## The density, formation energy and mean nearest-neighbour distance of crystals that contain oxygen

The table below lists the calculated density, formation energy and mean nearest-neighbour distance of 11 crystals that contain oxygen, obtained with MACE-MPA-0 in MACE 0.3.16.

```
crystal      structure  density (g/cm³)  formation energy (eV/atom)  mean nearest-neighbour distance (Å)
Si3GeO8         P4/mmm            4.764                      -1.660                                1.991
TaPb2BiO6         Pmm2            8.428                      -1.859                                2.095
Sr2CuO4         I4/mmm            5.284                      -1.954                                2.107
Zr3SnO8          Pm-3m            6.300                      -2.989                                2.228
SrZnOsO4          I4mm            7.240                      -1.501                                2.019
TiIrO3             R3c            9.015                      -1.868                                2.025
ZnInAuO4           R3m            7.711                      -0.960                                2.105
KCa2OsO6         Fm-3m            4.397                      -1.731                                2.156
BaZr2SnO6         Cmcm            5.779                      -2.960                                2.223
Sr3HfTaNbO9       Amm2            6.914                      -3.136                                2.198
SrNbO3          P4/mbm            5.639                      -2.919                                2.175
```

At one end of the range sits Zr3SnO8, with a mean nearest-neighbour distance of 2.228 Å. At the other end is Si3GeO8, with 1.991 Å. There is a general trend for the formation energy to be lower where the mean nearest-neighbour distance is larger.

ZnInAuO4 does not fit this tendency: its mean nearest-neighbour distance is larger than that of Si3GeO8 (2.105 Å against 1.991 Å), yet its formation energy is higher (-0.960 eV/atom against -1.660 eV/atom). Sr2CuO4 and ZnInAuO4 have nearly the same mean nearest-neighbour distance (2.107 Å and 2.105 Å), yet their formation energy values differ clearly, at -1.954 eV/atom and -0.960 eV/atom. These calculations cannot show whether all of the crystals here can be made, and a few of them exist only on paper so far.